## Mean nearest-neighbour distance and density of crystals of space group P4/mmm that contain platinum

The table below lists the mean nearest-neighbour distance and density of 17 crystals of space group P4/mmm that contain platinum, all calculated with MACE-MPA-0 in MACE.

| crystal | mean nearest-neighbour distance (Å) | density (g/cm³) |
|---|---|---|
| FeAgPt2 | 2.773 | 15.066 |
| MnFePt6 | 2.763 | 17.606 |
| FePt6Si | 2.758 | 17.448 |
| MnPt6Si | 2.754 | 17.302 |
| Pt2TeSe | 2.742 | 12.004 |
| Fe2NiCuPt4 | 2.664 | 15.169 |
| Co2Pt3Rh | 2.661 | 15.876 |
| Co7Pd6Pt | 2.657 | 11.004 |
| Al3Cu2Pt | 2.611 | 8.132 |
| FeNi2Pt | 2.601 | 12.201 |
| Al4NiPtRu2 | 2.580 | 8.712 |
| Co2NiPt | 2.573 | 12.529 |
| MnFeNiPt | 2.572 | 11.424 |
| ZnPt5Si | 2.547 | 16.455 |
| Al4Ni3Pt | 2.522 | 7.871 |
| Fe2Co2NiPt | 2.458 | 10.949 |
| CoPtSi4 | 2.363 | 6.968 |

- There is a general tendency for the density to be higher in crystals whose mean nearest-neighbour distance is larger.
- Counterexample: Pt2TeSe, mean nearest-neighbour distance 2.742 Å, density 12.004 g/cm³, against ZnPt5Si, mean nearest-neighbour distance 2.547 Å, density 16.455 g/cm³. The mean nearest-neighbour distance is larger for Pt2TeSe, the density lower.
- Co7Pd6Pt also breaks the pattern relative to Co2NiPt. With 2.657 Å, its mean nearest-neighbour distance is larger than the 2.573 Å of Co2NiPt, while its density is lower, at 11.004 g/cm³ compared with 12.529 g/cm³.

Keep in mind that a calculation like this cannot show whether each crystal can be made. Some are known only on paper.